For 7 crystals of space group P-6m2 that contain sulfur, the band gaps were calculated with r2SCAN, using VASP 6.6.1, and are listed below. All calculations start from structures relaxed earlier with PBEsol. The calculations do not determine the mean atomic mass, which the formula gives.

```
crystal	mean atomic mass (u)	band gap (eV)
SrLa3As3S	95	0.951
CaLa3As3S	89	0.856
GaIn2FeS6	55	0.000
YNbSN2	48	0.419
InSbS2	75	0.000
Fe4TeSeS2	62	0.000
BaLa3As3S	101	1.065
```

In the series CaLa3As3S 0.856 eV, SrLa3As3S 0.951 eV, BaLa3As3S 1.065 eV, one element moves down a group of the periodic table, and the band gap rises at every step. The mean atomic mass and the band gap tend to rise together: where the mean atomic mass is higher, the band gap is mostly larger as well. Compared with YNbSN2, InSbS2 has a higher mean atomic mass (75 u against 48 u) but a band gap that is smaller (0.000 eV against 0.419 eV). This pair runs against the tendency. For the 3 crystals that contain lanthanum, the mean band gap is 0.957 eV. The remaining entries average 0.105 eV. Not all of these crystals are necessarily possible to make. Calculations of this type cannot decide that, and some exist only on paper.